The table lists substitution energy and change in volume per atom for 16 point defects in crystals that contain carbon, calculated with PET-OMat-S in UPET.

| crystal | crystal structure | defect | substitution energy (eV) | change in volume (%) |
|---|---|---|---|---|
| WC | WC type | Cl-doped, cell of 36 atoms | 4.00 | 1.94 |
| CaC2 | C2/m | N-doped, cell of 24 atoms | -1.64 | -0.52 |
| TaNbC2 | R-3m | Cr-doped, cell of 28 atoms | 1.71 | -1.16 |
| Si3Ge2Sn2C3 | P3m1 | P-doped, cell of 30 atoms | 0.71 | -2.89 |
| W2Si3C5 | R3m | B-doped, cell of 40 atoms | 1.53 | -1.56 |
| Si3GeC4 | P3m1 | B-doped, cell of 32 atoms | 1.81 | 1.60 |
| Na2MgC2O6 | R-3 | B-doped, cell of 44 atoms | -1.08 | 1.16 |
| Si3C | P-4m2 | P-doped, cell of 32 atoms | 0.63 | -0.16 |
| Ta2Nb2C3 | R3m | Mn-doped, cell of 28 atoms | 1.07 | -1.44 |
| TiC | P6_3/mmc | P-doped, cell of 32 atoms | 0.46 | 3.09 |
| TaSiC2 | P3m1 | Nb-doped, cell of 36 atoms | 0.25 | 0.04 |
| GeSn2C | P3m1 | Sb-doped, cell of 36 atoms | 0.49 | 1.74 |
| Ge3C | P-4m2 | Al-doped, cell of 32 atoms | -0.63 | 4.64 |
| Hf3Al2WC2 | P3m1 | B-doped, cell of 32 atoms | 0.28 | 0.60 |
| MoSiC2 | P-4m2 | Ga-doped, cell of 32 atoms | -0.91 | -0.09 |
| HfMoSi2C4 | P3m1 | W-doped, cell of 32 atoms | 0.09 | 0.05 |

No clear relation between substitution energy and change in volume per atom is seen in this table. Substitution energy ranges from -1.64 eV for N-doped CaC2 to 4.00 eV for Cl-doped WC.

Conditions: neutral defects. Reference for exchanged atoms: the pure elements.